## Table of calculated distance to the site's neighbours and change in volume per atom: point defects in crystals that contain germanium

This table gives calculated values, not measured ones: the distance to the site's neighbours and change in volume per atom of 8 point defects in crystals that contain germanium, obtained with PBEsol in Quantum ESPRESSO.

| crystal | crystal structure | defect | mean distance to neighbours (Å) | change in volume (%) |
|---|---|---|---|---|
| Si2GeN4 | Pm | Al-doped, cell of 28 atoms | 1.840 | 1.6 |
| Zr3Ge3N8 | R3 | Hf-doped, cell of 28 atoms | 2.092 | −0.2 |
| Si5Ge2 | R-3m | 8.33% Ga | 2.389 | 0.0 |
| Si5Ge3 | Cmm2 | 10% Ga | 2.393 | 0.9 |
| SiGe | zinc blende | 12.5% As | 2.444 | 0.0 |
| Ge | P6_3/mmc | 6.25% Al, +2.4% biaxial strain in the (0001) plane | 2.484 | 0.4 |
| Co4Si3Ge | R3 | 25% Ni | 2.544 | 1.2 |
| Ti2Pt2SiGe | Pmn2_1 | Al-doped, cell of 24 atoms | 2.616 | 0.7 |

Al-doped Si2GeN4 marks the lower end of the distance to the site's neighbours values with 1.840 Å, and Al-doped Ti2Pt2SiGe the upper end with 2.616 Å. We find no clear link between the change in volume per atom and the distance to the site's neighbours in this set.